We ran WC calculations in GPAW for 7 crystals of space group C2/m, and the table shows the resulting minimum direct gaps. We started from structures that had been relaxed with r2SCAN. The mean atomic mass column needs no calculation of its own, since the formula fixes it.

| crystal | mean atomic mass (u) | minimum direct gap (eV) |
|---|---|---|
| Sc3AlN4 | 27 | 0.33 |
| ScInO3 | 42 | 2.93 |
| ZnGe2O3 | 43 | 2.07 |
| GaInO3 | 47 | 1.38 |
| AlIn3N4 | 53 | 1.20 |
| ZnSn2O3 | 58 | 1.67 |
| ZnPb2O3 | 88 | 1.94 |

The minimum direct gap spans from 0.33 eV for Sc3AlN4 up to 2.93 eV for ScInO3. For these crystals, mean atomic mass and minimum direct gap vary largely independently of each other. Along ZnGe2O3 2.07 eV, ZnSn2O3 1.67 eV, ZnPb2O3 1.94 eV, where one element descends its group, the minimum direct gap changes direction rather than moving steadily.